**Computed effective hole mass and band gap of crystals that contain germanium**

Each row holds one of 7 crystals that contain germanium. The columns give the effective hole mass and band gap, calculated with AM05 in VASP 6.6.1.

```
crystal	structure	hole mass (mₑ)	band gap (eV)
Ge3TeSeS	P3m1	0.14	0.4
Si3Ge	P3m1	0.20	0.3
Ti2Pt2SiGe	P-4m2	0.70	0.9
Si6GeSnO16	Fmmm	1.31	3.5
Si2GeSnO8	Imm2	1.34	2.5
ZrHfGe2O6	R3m	1.53	3.6
TiSiGe2O8	Cmmm	1.55	1.6
```

ZrHfGe2O6 has the largest band gap, with 3.6 eV. Si3Ge has the smallest, with 0.3 eV. As a rule, a larger effective hole mass comes with a larger band gap. The trend is clear but not strict. TiSiGe2O8 and Si6GeSnO16 form an exception. The effective hole mass of TiSiGe2O8 is 1.55 mₑ, against 1.31 mₑ for Si6GeSnO16. The band gap of TiSiGe2O8 is 1.6 eV, which is smaller than the 3.5 eV of Si6GeSnO16. Among the crystals, 4 contain oxygen. Their mean band gap is 2.8 eV, against 0.5 eV for the rest. Band gaps from AM05 are usually too small compared with measurement. These calculations do not tell whether each crystal can be made. A few of them have only been described on paper.